Volume per atom and minimum direct gap of crystals that contain copper

The table lists the volume per atom and minimum direct gap of 7 crystals that contain copper, calculated with LDA in VASP. The mean atomic mass comes from the formula alone, not from the calculations.

```
crystal	structure	mean atomic mass (u)	volume per atom (Å³)	minimum direct gap (eV)
Cu2Se	Pn-3m	68.69	22.00	1.69
BaCuTeF	P4/nmm	86.87	21.25	0.78
Cu5AgCl6	P3m1	53.19	18.55	0.37
BaCuSF	P4/nmm	62.98	17.62	1.45
CdCu2O4	I4_1/amd	43.36	11.59	0.69
AlInCu2O4	C2/m	41.61	11.47	1.33
Cu4WO4	I4/mmm	55.78	10.29	0.28
```

The largest volume per atom belongs to Cu2Se (22.00 Å³), the smallest volume per atom to Cu4WO4 (10.29 Å³). The volume per atom and the mean atomic mass tend to rise together. Compare CdCu2O4 with Cu4WO4: the volume per atom is 11.59 Å³ and 10.29 Å³, so CdCu2O4 has the larger volume per atom. The mean atomic mass of CdCu2O4 (43.36 u) is nevertheless lower than that of Cu4WO4 (55.78 u). The 3 crystals that contain oxygen have a mean volume per atom of 11.12 Å³. The others have a mean of 19.86 Å³.